Computed band gap and electron affinity of films that contain oxygen

I ran PBE+D3(BJ) calculations in CP2K for 6 films that contain oxygen, and the table collects the resulting band gap and electron affinity. All structures used here come from an earlier relaxation with r2SCAN.

```json
[
  {"crystal": "Si2N2O(110)", "crystal structure": "Cmc2_1", "film": "4.7 Å", "band gap (eV)": 3.386, "electron affinity (eV)": 3.41},
  {"crystal": "Mg2Ge3O8(100)", "crystal structure": "C2/m", "film": "14.6 Å", "band gap (eV)": 3.139, "electron affinity (eV)": 2.31},
  {"crystal": "SrBiClO2(100)", "crystal structure": "Cmcm", "film": "5.7 Å", "band gap (eV)": 2.174, "electron affinity (eV)": 3.83},
  {"crystal": "Zn2CuAs2O8(001)", "crystal structure": "P-1", "film": "12.6 Å", "band gap (eV)": 2.116, "electron affinity (eV)": 5.57},
  {"crystal": "K2O(110)", "crystal structure": "antifluorite", "film": "9.0 Å", "band gap (eV)": 1.107, "electron affinity (eV)": 1.36},
  {"crystal": "Ca4P2O(100)", "crystal structure": "I4/mmm", "film": "11.3 Å", "band gap (eV)": 0.217, "electron affinity (eV)": 2.63}
]
```

I could not see any consistent connection between the band gaps and the electron affinities in this set. Si2N2O(110) has the largest band gap, at 3.386 eV, while Ca4P2O(100) has the smallest, at 0.217 eV.